Here we compare 18 crystals that contain molybdenum. We calculate their minimum direct gaps with LDA, using Quantum ESPRESSO. The calculations start from crystal structures that rev-vdW-DF2 has already relaxed. We obtain the mean atomic mass from the formula alone, not from the calculations.

| crystal | structure | minimum direct gap (eV) | mean atomic mass (u) |
|---|---|---|---|
| W3MoTe8 | P-6m2 | 0.876 | 139.0 |
| W3MoTe8 | Imm2 | 0.899 | 139.0 |
| WMoTe4 | Pmma | 0.768 | 131.7 |
| WMoTe4 | P-3m1 | 0.906 | 131.7 |
| WMoTe4 | P-6m2 | 0.915 | 131.7 |
| W2Mo2Te7Se | Pm | 0.774 | 127.6 |
| WMo3Te7Se | P3m1 | 0.621 | 120.3 |
| WMoSe4 | P-6m2 | 1.287 | 99.3 |
| WMo3Te4S4 | Pm | 0.985 | 92.5 |
| W3MoS8 | P-6m2 | 1.464 | 75.3 |
| W3MoS8 | Imm2 | 1.492 | 75.3 |
| MoSeS | P6_3mc | 1.547 | 69.0 |
| WMoS4 | P-6m2 | 1.509 | 68.0 |
| WMo3S8 | P-6m2 | 1.533 | 60.7 |
| WMo3O8 | P-6m2 | 1.279 | 50.0 |
| WMoO6 | Pm | 2.258 | 47.0 |
| WMoO6 | Pmc2_1 | 2.262 | 47.0 |
| MoO3 | Pnma | 2.601 | 36.0 |

On the whole, the crystals with the larger minimum direct gap have the lower mean atomic mass. The tendency fails for W3MoTe8 (Imm2) against WMo3Te7Se: the minimum direct gap of W3MoTe8 (Imm2) is larger (0.899 eV versus 0.621 eV), and still its mean atomic mass is higher (139.0 u versus 120.3 u). We find the largest minimum direct gap for MoO3, at 2.601 eV, and the smallest minimum direct gap for WMo3Te7Se, at 0.621 eV.